The values in the table below are the band gap, mean nearest-neighbour distance and density of 15 crystals of space group Cm, calculated with SCAN using VASP.

```
crystal      band gap (eV)  mean nearest-neighbour distance (Å)  density (g/cm³)
Si9Ge                0.797                               2.3524              2.7
ScAl3N4              4.270                               1.9072              3.3
AlInS3               1.950                               2.3702              3.8
Al6Sb3As2P           0.800                               2.4784              3.8
Al3InN4              2.740                               1.9144              4.5
Al3Ga2InPN5          0.000                               1.9694              4.7
Si3Ge2Sn3            0.000                               2.5140              4.7
Ge5Sn3               0.000                               2.5615              5.5
Ga5InSb3As3          0.000                               2.5244              5.5
GaIn5As5N            0.000                               2.4229              5.8
Al3GaIn4N8           1.143                               1.9668              5.8
BiAsSe4              0.000                               2.5675              6.1
Ge3SnTe4             0.367                               2.8691              6.3
VBiSe4               0.000                               2.5275              6.3
Si3GeSnPb3           0.000                               2.5590              6.3
```

The density and the mean nearest-neighbour distance broadly go together here, so that a higher density usually comes with a larger mean nearest-neighbour distance. Al3GaIn4N8 and Al6Sb3As2P go against the trend. With a density of 5.8 g/cm³, Al3GaIn4N8 lies above Al6Sb3As2P at 3.8 g/cm³, while its mean nearest-neighbour distance is smaller, at 1.9668 Å against 2.4784 Å. Al3InN4 is likewise out of line when set next to Si9Ge. It has the higher density of the two (4.5 g/cm³, against 2.7 g/cm³ for Si9Ge), while its mean nearest-neighbour distance of 1.9144 Å is smaller than the 2.3524 Å found for Si9Ge. No crystal in the table has a mean nearest-neighbour distance above that of Ge3SnTe4, which is 2.8691 Å, or below that of ScAl3N4, which is 1.9072 Å. Keep in mind that these calculations say nothing about whether every one of these crystals can be made, and some are known only on paper.